### Crystals that contain gallium compared by density of states near the Fermi level, elastic constant C44, minimum optical phonon frequency and elastic constant C12

Using SIESTA 5.4.2 with LDA, we obtained the density of states near the Fermi level, elastic constant C44, minimum optical phonon frequency and elastic constant C12 of 11 crystals that contain gallium, listed in the table below.

```
crystal,DOS within 0.2 eV of the Fermi level (states/eV per atom),C44 (GPa),min. optical phonon at Γ (cm⁻¹),C12 (GPa)
LiGa (Fd-3m),0.172,57.05,186.94,41
LiGa2Au (Heusler),0.263,41.85,125.10,85
AlGaAu (half-Heusler),0.284,38.51,167.90,96
GaInAsN (P3m1),0.104,30.54,67.32,73
Ga2TeS (R-3m),0.404,26.96,89.63,53
GaAu3 (Cu3Au type),0.355,26.48,58.36,158
Ga2Pd (antifluorite),0.364,24.15,168.41,106
ZnGaAu (half-Heusler),0.320,16.01,162.05,106
Ga3Pb2S2 (R-3m),0.530,11.09,-79.17,77
Ga2Ge2Se5 (P-3m1),0.160,5.98,-46.95,56
LiGaAu (half-Heusler),0.415,0.10,158.85,73
```

The density of states near the Fermi level and the elastic constant C12 show no clear relation in this table. Among the 5 crystals that contain gold, the elastic constant C12 averages 104 GPa. Outside this group the average is 68 GPa. A negative value in the phonon table marks an imaginary frequency. The structure with that frequency is not stable in this form.